Here are the Fermi velocity, mean nearest-neighbour distance and density of 7 crystals of four elements, as obtained from PBE calculations with CP2K. The mean atomic mass is not a calculated result. It follows directly from the chemical formula.

| crystal | structure | mean Fermi velocity (×10⁵ m/s) | mean atomic mass (u) | mean nearest-neighbour distance (Å) | density (g/cm³) |
|---|---|---|---|---|---|
| TaCoRuMo | Pmmm | 4.337 | 109.23 | 2.69 | 12.558 |
| ZnNiAuPt | F-43m | 4.342 | 129.03 | 2.66 | 14.757 |
| TiNbSiC | P4/mmm | 4.841 | 45.22 | 2.36 | 5.494 |
| TiNbSiC | R3m | 4.071 | 45.22 | 2.29 | 5.467 |
| TiAlWC | R3m | 3.326 | 67.67 | 2.28 | 8.219 |
| HfMoCN | P3m1 | 3.511 | 75.11 | 2.22 | 11.167 |
| TiNbCN | P3m1 | 3.229 | 41.70 | 2.20 | 6.301 |

TiNbCN sits at the low end with a Fermi velocity of 3.229 ×10⁵ m/s, and TiNbSiC (P4/mmm) at the high end with 4.841 ×10⁵ m/s. There is a tendency for the Fermi velocity to be higher where the mean nearest-neighbour distance is larger. TaCoRuMo has a larger mean nearest-neighbour distance than TiNbSiC (P4/mmm) (2.69 Å vs. 2.36 Å), yet the Fermi velocity of TaCoRuMo is lower: 4.337 ×10⁵ m/s vs. 4.841 ×10⁵ m/s.